I calculated lattice parameter a and band gap for 6 crystals of space group P2_13 that contain oxygen with PBEsol, using GPAW. The results are collected in the table below.

```json
[
  {"crystal": "HfWO4", "a (Å)": 6.2316, "band gap (eV)": 0.00},
  {"crystal": "CO2", "a (Å)": 6.4845, "band gap (eV)": 4.16},
  {"crystal": "SiO2", "a (Å)": 7.1555, "band gap (eV)": 5.65},
  {"crystal": "GeO2", "a (Å)": 7.2922, "band gap (eV)": 3.29},
  {"crystal": "WPbO4", "a (Å)": 7.3435, "band gap (eV)": 4.41},
  {"crystal": "SnO2", "a (Å)": 8.0115, "band gap (eV)": 2.18}
]
```

No clear connection between the band gap and the lattice parameter a shows up in these results. The largest value of band gap in this set, 5.65 eV, is that of SiO2. The smallest, 0.00 eV, is that of HfWO4. With PBEsol, calculated band gaps usually come out smaller than measured values.